Summary of maximum atomic spin moments across crystals that contain phosphorus

I've put the maximum atomic spin moments of 9 crystals that contain phosphorus into the table below. The figures come from TPSS calculations run in VASP 6.6.1. Bear in mind that the structures were relaxed with a different method, PBEsol, before these runs. The mean atomic mass follows from the formula alone and needs no calculation of this kind. Whether all of these crystals can be made is not something calculations like these can settle. Some of them exist only on paper.

```json
[
  {"crystal": "CaCr2AsP (I4mm)", "max. spin moment of an atom (μB)": 1.5, "mean atomic mass (u)": 50.0},
  {"crystal": "BaNi2P2O8 (R-3)", "max. spin moment of an atom (μB)": 1.6, "mean atomic mass (u)": 34.2},
  {"crystal": "BaMnSbP (I4/mmm)", "max. spin moment of an atom (μB)": 3.4, "mean atomic mass (u)": 86.3},
  {"crystal": "KTiPCl (R3m)", "max. spin moment of an atom (μB)": 0.8, "mean atomic mass (u)": 38.3},
  {"crystal": "CaCo2AsP (I4mm)", "max. spin moment of an atom (μB)": 0.6, "mean atomic mass (u)": 52.8},
  {"crystal": "CePO4 (P6_222)", "max. spin moment of an atom (μB)": 1.0, "mean atomic mass (u)": 39.2},
  {"crystal": "FeCoSb2PS (Pm)", "max. spin moment of an atom (μB)": 0.8, "mean atomic mass (u)": 70.2},
  {"crystal": "Fe4AsP (P4mm)", "max. spin moment of an atom (μB)": 2.1, "mean atomic mass (u)": 54.9},
  {"crystal": "MnCrP8 (C2)", "max. spin moment of an atom (μB)": 1.1, "mean atomic mass (u)": 35.5}
]
```

The maximum atomic spin moment is largest for BaMnSbP, at 3.4 μB, and smallest for CaCo2AsP, at 0.6 μB. I can't see any clear relation between mean atomic mass and maximum atomic spin moment in this table.